**Density and mean nearest-neighbour distance for a set of crystals that contain aluminium**

For 9 crystals that contain aluminium, the table gives the density and mean nearest-neighbour distance. These are calculated values, obtained with vdW-DF-C09 in SIESTA.

| crystal | structure | density (g/cm³) | mean nearest-neighbour distance (Å) |
|---|---|---|---|
| Nb3AlNiMo3 | Pmm2 | 8.72 | 2.55 |
| Al2BP2N | P3m1 | 2.71 | 1.96 |
| TiAl2Bi3O9 | P4/mmm | 8.53 | 2.05 |
| Al4NiOs3 | Im-3m | 11.54 | 2.58 |
| AlInTe2 | P-6m2 | 4.97 | 2.73 |
| Al3Pt2 | P-3m1 | 9.63 | 2.53 |
| AlGaIn2Sb4 | R3m | 5.21 | 2.72 |
| BaZrAl4SiGe3 | Pm | 4.51 | 2.61 |
| ScAlCu2O4 | P2/m | 4.82 | 1.88 |

If you sort the entries by density, the mean nearest-neighbour distance does not follow any clear pattern. Of all entries, Al4NiOs3 has the highest density (11.54 g/cm³) and Al2BP2N has the lowest density (2.71 g/cm³).